Crystals that contain chlorine: Poisson's ratio, Young's modulus and formation energy

We report calculated Poisson's ratio, Young's modulus and formation energy for 8 crystals that contain chlorine. Calculations used PBE in CP2K.

\begin{tabular}{lrrrr}
\hline
crystal & structure & Poisson's ratio & Young's modulus (GPa) & formation energy (eV/atom) \\
\hline
CsPbI2Cl & Pmmm & 0.381 & 10.9 & -1.289 \\
LaSc2S4Cl & P4/mmm & 0.370 & 44.1 & -1.979 \\
K2AlAgCl6 & Fm-3m & 0.350 & 25.6 & -1.562 \\
Cs2AgAsCl6 & Fm-3m & 0.327 & 26.2 & -1.278 \\
CsPbI2Cl & P4/mmm & 0.297 & 20.2 & -1.307 \\
Na4Br3Cl & Pm-3m & 0.241 & 30.9 & -1.697 \\
Li4Br3Cl & Pm-3m & 0.217 & 45.7 & -1.667 \\
Li5BrCl4 & R-3m & 0.217 & 51.5 & -1.832 \\
\hline
\end{tabular}

The formation energy ranges from −1.979 eV/atom for LaSc2S4Cl to −1.278 eV/atom for Cs2AgAsCl6. Crystals with a higher formation energy tend to have a lower Young's modulus.

For Cs2AgAsCl6 and CsPbI2Cl (P4/mmm) the trend does not hold: Cs2AgAsCl6 has the higher formation energy (−1.278 eV/atom, −1.307 eV/atom for CsPbI2Cl (P4/mmm)), and its Young's modulus of 26.2 GPa is higher than the 20.2 GPa of CsPbI2Cl (P4/mmm). The formation energy averages −1.291 eV/atom over the 3 entries that contain caesium and −1.747 eV/atom over all other entries.